Change in volume per atom, density of states near the Fermi level and distance to the site's neighbours of point defects in crystals that contain gallium

Using GPAW at the LDA level, we obtain the change in volume per atom, density of states near the Fermi level and distance to the site's neighbours for 11 point defects in crystals that contain gallium. The table below summarizes them.

```
crystal    crystal structure                                            defect  change in volume (%)  DOS within 0.4 eV of the Fermi level (states/eV per atom)  mean distance to neighbours (Å)
Y2Ga8Co               P4/mmm                                          12.5% In                   3.5                                                        0.3                           2.9809
MnGaPt              P6_3/mmc                                            25% Ti                   1.3                                                        0.6                           2.7916
Ga2SbP                   R3m                                          12.5% Cd                   1.2                                                        0.1                           2.5861
Ga4CuRu                 Pmmm                        Ir-doped, cell of 24 atoms                   0.0                                                        0.4                           2.5545
GaMo2C              P6_3/mmc  25% B, −0.75% biaxial strain in the (0001) plane                   0.2                                                        0.6                           2.1264
YTi2Ga4               I4/mmm                        Si-doped, cell of 28 atoms                  -0.5                                                        0.7                           2.7247
GaInBi2                  R3m                                          12.5% Se                  -1.5                                                        0.2                           2.6994
Sc3Ga3In2              P-6m2                                            25% Cd                  -0.6                                                        0.8                           3.0441
Ga2Cu                 P4/mmm                        Fe-doped, cell of 24 atoms                  -1.0                                                        0.3                           2.5733
GaInSb2                  R3m                                          14.3% Sn                   1.0                                                        0.1                           2.7936
Cr2GaC              P6_3/mmc                                             25% N                   0.1                                                        0.9                           1.9080
```

Across the table, the change in volume per atom and the distance to the site's neighbours vary without a recognizable pattern. A mean distance to the site's neighbours of 2.8457 Å characterizes the 3 crystals that contain indium, compared with 2.5307 Å for the others. The distance to the site's neighbours spans a range from 1.9080 Å for Cr2GaC with 25% N to 3.0441 Å for Sc3Ga3In2 with 25% Cd.